## Effective hole mass, mean nearest-neighbour distance and effective electron mass for a set of sheets that contain tellurium

We calculated the effective hole mass, mean nearest-neighbour distance and effective electron mass for 7 sheets that contain tellurium and collected the results in the table below. The method was PBE+D4, and the program was CP2K 2026.2.

```
crystal            form  hole mass (mₑ)  mean nearest-neighbour distance (Å)  electron mass (mₑ)
Ga2TeSe        3 layers           1.246                               2.5070                 0.1
Bi3SbTe6   single layer           0.527                               3.0691                 0.1
Bi2TeSe2       2 layers           0.405                               2.9442                 0.1
Bi2Te2Se       2 layers           0.284                               3.0560                 0.1
In4TeSe2S  single layer           0.249                               2.6490                 0.2
Al4TeSe2S  single layer           0.239                               2.4354                 0.5
Ga4TeSe2S  single layer           0.209                               2.4525                 0.2
```

The mean nearest-neighbour distance was largest for Bi3SbTe6 at 3.0691 Å and smallest for Al4TeSe2S at 2.4354 Å. The effective electron mass and the mean nearest-neighbour distance tended to move in opposite directions. Crystals whose effective electron mass was larger mostly had a mean nearest-neighbour distance that was smaller. The trend did not hold for every pair. In4TeSe2S had the larger effective electron mass (0.2 mₑ against 0.1 mₑ), yet its mean nearest-neighbour distance (2.6490 Å) was larger than that of Ga2TeSe (2.5070 Å).